## Data set of point defects in crystals that contain oxygen: maximum gap near the Fermi level and maximum atomic spin moment

For 9 point defects in crystals that contain oxygen we calculated the maximum gap near the Fermi level and maximum atomic spin moment with HSE03, using VASP 6.6.1, and collected the results in the table below. The atomic positions and cell shapes were taken from a prior relaxation with PBEsol.

```
crystal	crystal structure	defect	max. gap near the Fermi level (eV)	max. spin moment of an atom (μB)
NbFePb2O6	Pmm2	16.7% N	0.318	3.77
Mn3Zn2O8	P6_3mc	O vacancy (next to 2 Mn and 1 Zn), cell of 25 atoms	0.499	3.62
ZnCdW2O8	P2	12.5% F	2.867	0.81
SrTiO3	P4/mmm	16.7% N, +1% biaxial strain in the (001) plane	0.800	0.57
Ba2TiSnO6	Fm-3m	Cu interstitial, cell of 31 atoms	2.396	0.46
SnO2	P4_2/mnm	F interstitial, cell of 25 atoms	1.596	0.38
SiGe2SnO8	Imm2	25% B	2.889	0.31
La2SO2	P-3m1	H interstitial, cell of 31 atoms	2.451	0.29
CsReO4	I4_1/amd	W-doped, cell of 24 atoms	4.177	0.25
```

As a rule, the maximum atomic spin moment is smaller where the maximum gap near the Fermi level is larger. This is a tendency, not a strict law. Compare ZnCdW2O8 with 12.5% F with the F interstitial in SnO2. Although ZnCdW2O8 with 12.5% F has the larger maximum gap near the Fermi level (2.867 eV, against 1.596 eV), its maximum atomic spin moment of 0.81 μB is larger than the 0.38 μB of the F interstitial in SnO2. The maximum gap near the Fermi level ranges from 0.318 eV for NbFePb2O6 with 16.7% N to 4.177 eV for W-doped CsReO4.